Here we collect the formation energy, volume per atom and density of 11 crystals of space group P3m1 that contain nitrogen. The values come from calculations with LDA, run in CP2K. The column for mean atomic mass does not come from the calculations. It is taken from the formula.

<table>
<tr><th>crystal</th><th>formation energy (eV/atom)</th><th>mean atomic mass (u)</th><th>volume per atom (Å³)</th><th>density (g/cm³)</th></tr>
<tr><td>AlGa5N6</td><td>−0.9663</td><td>38.30</td><td>11.050</td><td>5.8</td></tr>
<tr><td>ScIn2BN4</td><td>−0.4980</td><td>42.68</td><td>12.662</td><td>5.6</td></tr>
<tr><td>GaIn3N4</td><td>−0.2995</td><td>58.78</td><td>14.253</td><td>6.8</td></tr>
<tr><td>AlGa2SbN2</td><td>−0.5928</td><td>52.70</td><td>15.532</td><td>5.6</td></tr>
<tr><td>Sc2AlB3N6</td><td>−0.8473</td><td>19.45</td><td>10.259</td><td>3.1</td></tr>
<tr><td>Ga3InAsN3</td><td>−0.3006</td><td>55.12</td><td>14.628</td><td>6.3</td></tr>
<tr><td>ScAl2N3</td><td>−1.7546</td><td>23.49</td><td>11.379</td><td>3.4</td></tr>
<tr><td>Ga3InAs2N2</td><td>−0.1040</td><td>62.73</td><td>17.298</td><td>6.0</td></tr>
<tr><td>Al6AsP2N3</td><td>−0.8166</td><td>28.40</td><td>14.884</td><td>3.2</td></tr>
<tr><td>AlGaAsN</td><td>−0.4991</td><td>46.41</td><td>15.753</td><td>4.9</td></tr>
<tr><td>Al2Ga4P3N3</td><td>−0.5067</td><td>38.98</td><td>15.066</td><td>4.3</td></tr>
</table>

In most cases, a higher density comes with a higher mean atomic mass. An exception is AlGa5N6. Its density of 5.8 g/cm³ is higher than the 4.9 g/cm³ of AlGaAsN. Its mean atomic mass of 38.30 u is lower than the 46.41 u of AlGaAsN. AlGaAsN has heavier atoms, yet it is less dense than AlGa5N6. Its atoms take up more room, at 15.753 Å³ against 11.050 Å³. That accounts for the difference.